Table of point defects in crystals that contain phosphorus with computed outward shift of the neighbours and maximum shift of a host atom

For 11 point defects in crystals that contain phosphorus, we calculated outward shift of the neighbours and maximum shift of a host atom with GFN1-xTB as implemented in tblite, and the results are collected below.

```
crystal     crystal structure                                                                                            defect  mean outward shift of neighbours (Å)  max. shift of a host atom (Å)
Al5AsP4                   R3m                                                  P-on-Al antisite (site 2 of 5), cell of 70 atoms                                   0.1                           0.30
AlB3P4                  P-4m2                                                   P-on-B antisite (site 2 of 2), cell of 32 atoms                                   0.3                           0.29
B2PN                      R3m                                                                 N-on-P antisite, cell of 52 atoms                                  -0.2                           0.26
BP                   wurtzite                                                                 B-on-P antisite, cell of 48 atoms                                  -0.2                           0.22
AlIn2AsP2                P3m1                                         P-on-In antisite (next to 3 As and 1 P), cell of 24 atoms                                  -0.2                           0.20
ScAl2GaP4              P4/mmm  P vacancy (next to 4 Al, 1 Ga and 1 Sc), +3% biaxial strain in the (001) plane, cell of 31 atoms                                   0.2                           0.18
Ga5InP6                  P3m1                                                  P-on-Ga antisite (site 4 of 5), cell of 36 atoms                                   0.0                           0.15
Al4InAs2P3                R3m                                                 As-on-P antisite (next to 4 Al), cell of 40 atoms                                   0.1                           0.06
Al2GaAsP2                Imm2                                                                As-on-P antisite, cell of 30 atoms                                   0.0                           0.05
In7As2P5                 Imm2                                                                P-on-As antisite, cell of 28 atoms                                   0.0                           0.05
In2AsP                   P3m1                                                                As-on-P antisite, cell of 36 atoms                                   0.0                           0.05
```

In this table, the outward shift of the neighbours and the maximum shift of a host atom show no clear relation to each other. The 3 crystals that contain boron have a mean maximum shift of a host atom of 0.26 Å, and the others one of 0.13 Å.